## Computed values of density and degree of spin polarisation near the Fermi level for crystals that contain nitrogen

Calculated values of the density and degree of spin polarisation near the Fermi level are given below for 11 crystals that contain nitrogen. They were obtained with PBE, using VASP 6.6.1.

| crystal | density (g/cm³) | degree of spin polarisation (%) |
|---|---|---|
| NaCrN2 (I-42d) | 3.162 | 53.56 |
| Mn2NCl (P3m1) | 4.962 | 26.73 |
| TiV4CN4 (P3m1) | 5.896 | 5.84 |
| MnN (rock salt) | 6.570 | 2.97 |
| Fe4N (P-43m) | 7.011 | 41.24 |
| CrRuCN (R3m) | 7.650 | 52.17 |
| Ni4N (R-3m) | 8.143 | 52.93 |
| Hf3V2N5 (R-3m) | 11.089 | 21.38 |
| CrWN2 (P-3m1) | 11.817 | 2.70 |
| CrW2N3 (P-6m2) | 12.927 | 42.71 |
| CrW3N4 (R-3m) | 13.726 | 15.35 |

When the entries are compared, no systematic connection is found between the density and the degree of spin polarisation near the Fermi level. At one end of the range lies NaCrN2, with a degree of spin polarisation near the Fermi level of 53.56 %, and at the other end lies CrWN2, with a degree of spin polarisation near the Fermi level of 2.70 %.